VASP 6.6.1 was used with PBEsol to calculate the electron affinity, minimum direct gap and surface energy of the 8 films that contain tin tabulated below.

```
crystal            crystal structure    film  electron affinity (eV)  minimum direct gap (eV)  surface energy (J/m²)
GeSnTe2(110)                  P4/mmm   6.1 Å                    3.61                    0.475                    0.2
Mg2Sn(110)              antifluorite   4.8 Å                    3.30                    0.538                    0.6
Sn2PbTe2Se(11-20)               P3m1   8.8 Å                    3.97                    0.671                    0.3
CdSnTeSe(11-20)                  R3m   8.5 Å                    3.90                    1.009                    0.3
GeSn4Te2S3(010)                  R3m   4.2 Å                    3.71                    1.145                    0.2
MgSnO3(11-20)                    R-3  10.6 Å                    5.44                    1.371                    1.6
HfSnO4(110)                   I4_1md   9.6 Å                    5.52                    2.386                    1.4
ZnSnF6(10-10)                    R-3   6.0 Å                    6.21                    2.451                    0.5
```

Across the set, minimum direct gap ranges from 0.475 eV for GeSnTe2(110) to 2.451 eV for ZnSnF6(10-10). In most cases, the entries with a larger minimum direct gap are also those with a larger electron affinity.

The trend does not hold for GeSn4Te2S3(010) and Sn2PbTe2Se(11-20). Although GeSn4Te2S3(010) has the larger minimum direct gap of the two (1.145 eV versus 0.671 eV), its electron affinity of 3.71 eV is smaller than that of Sn2PbTe2Se(11-20) (3.97 eV). Taking only the 4 crystals that contain tellurium, the mean minimum direct gap comes to 0.825 eV. The other crystals give a mean of 1.687 eV.